Elastic constant C11, lattice parameter a and shear modulus across a set of crystals of space group P4/nmm that contain arsenic

The table lists the elastic constant C11, lattice parameter a and shear modulus of 6 crystals of space group P4/nmm that contain arsenic, all calculated with PBEsol in the unnamed plane-wave code.

| crystal | C11 (GPa) | a (Å) | shear modulus (GPa) |
|---|---|---|---|
| NaMgAs | 78.09 | 4.3784 | 20.96 |
| ThAs2 | 173.70 | 4.0770 | 45.48 |
| LaMnAs | 148.13 | 3.9966 | 26.69 |
| MoSiAs | 249.29 | 3.4383 | 89.78 |
| WSiAs | 241.52 | 3.4532 | 85.17 |
| LiMgAs | 111.04 | 3.9261 | 38.81 |

In general, a higher elastic constant C11 goes with a higher shear modulus in this table. The tendency does not hold for LaMnAs and LiMgAs. Of the two, LaMnAs has the higher elastic constant C11 (148.13 GPa against 111.04 GPa), while its shear modulus is lower: 26.69 GPa against 38.81 GPa. The highest shear modulus in the table belongs to MoSiAs (89.78 GPa), the lowest to NaMgAs (20.96 GPa).